This table holds mean nearest-neighbour distance and band gap for 8 films with (001) faces, all calculated in CP2K 2026.2 at the PBEsol level.

```
crystal         crystal structure                     film  mean nearest-neighbour distance (Å)  band gap (eV)
In4Au3Sn8(001)                  –  10 Å, In at the surface                               2.7642           0.00
InSb2(001)                      –   7 Å, Sb at the surface                               3.3085           0.00
TaSi2(001)                   Fddd                   13.0 Å                               2.5623           0.00
PdGe(001)                    Pnma                   12.7 Å                               2.5060           0.00
GeO2(001)                  rutile                    7.2 Å                               1.8554           0.34
ZrTiO4(001)                  P2_1                   10.2 Å                               1.9320           2.65
LiScO2(001)              P4_12_12                    8.2 Å                               1.9233           3.52
ZrGeO4(001)                I4_1/a                   10.5 Å                               1.8510           3.69
```

Crystals with a larger mean nearest-neighbour distance mostly have a smaller band gap. The tendency does not hold for ZrTiO4(001) and GeO2(001). Despite a larger mean nearest-neighbour distance (1.9320 Å against 1.8554 Å), ZrTiO4(001) has a larger band gap, 2.65 eV against 0.34 eV.